Calculated volume per atom and minimum direct gap for crystals that contain antimony

For each of 13 crystals that contain antimony, the table gives the volume per atom and minimum direct gap as calculated with PBE+D3(BJ) in Quantum ESPRESSO.

| crystal | structure | volume per atom (Å³) | minimum direct gap (eV) |
|---|---|---|---|
| Mg2SbI | R3m | 34.9 | 0.367 |
| Bi3SbTe6 | Cm | 32.9 | 0.159 |
| InAlSb2 | P-4m2 | 31.8 | 0.521 |
| Ca3SbAs | Pm-3m | 31.7 | 0.499 |
| BiSb3Te2Se4 | Pm | 28.4 | 0.252 |
| Sb2As2Te3Se3 | Pm | 27.6 | 0.338 |
| AlInSbP | R3m | 27.1 | 0.204 |
| Mg3Sb2 | P-3m1 | 25.2 | 1.245 |
| InSbS3 | C2/m | 25.1 | 1.223 |
| Na3Sb | Fm-3m | 25.0 | 0.624 |
| CuSbSe2 | Pnma | 23.0 | 0.735 |
| Na2Be2SbAs | P-6m2 | 20.0 | 1.157 |
| AlBSbP | R3m | 19.2 | 1.540 |

Where the minimum direct gap is larger, the volume per atom is mostly smaller. InAlSb2 does not follow this: its minimum direct gap is larger than that of AlInSbP (0.521 eV against 0.204 eV), yet its volume per atom is larger (31.8 Å³ against 27.1 Å³). In this set, Mg2SbI has the largest volume per atom and AlBSbP the smallest volume per atom, with values of 34.9 Å³ and 19.2 Å³. Not all of these crystals are known to be makeable, and some exist only on paper. Calculations like these do not settle that.